# Table of mean nearest-neighbour distance, density of states near the Fermi level and density for crystals of space group I4_1md

The following mean nearest-neighbour distance, density of states near the Fermi level and density of 6 crystals of space group I4_1md come from calculations I ran in VASP with LDA.

<table>
<tr><th>crystal</th><th>mean nearest-neighbour distance (Å)</th><th>DOS within 0.2 eV of the Fermi level (states/eV per atom)</th><th>density (g/cm³)</th></tr>
<tr><td>MoP</td><td>2.428</td><td>0.58</td><td>7.508</td></tr>
<tr><td>LaNiSi</td><td>2.546</td><td>0.75</td><td>6.478</td></tr>
<tr><td>LaTiSi</td><td>2.724</td><td>1.50</td><td>5.275</td></tr>
<tr><td>TiMoC</td><td>2.023</td><td>0.69</td><td>6.957</td></tr>
<tr><td>NdAlGe</td><td>2.671</td><td>4.06</td><td>6.394</td></tr>
<tr><td>TiNbCN</td><td>2.121</td><td>0.35</td><td>6.813</td></tr>
</table>

Of all entries, MoP shows the highest density (7.508 g/cm³) and LaTiSi the lowest (5.275 g/cm³). I see a general tendency for the mean nearest-neighbour distance to decrease as the density increases. MoP goes against this. Its density is higher than that of TiMoC (7.508 g/cm³ against 6.957 g/cm³), yet its mean nearest-neighbour distance is larger (2.428 Å against 2.023 Å).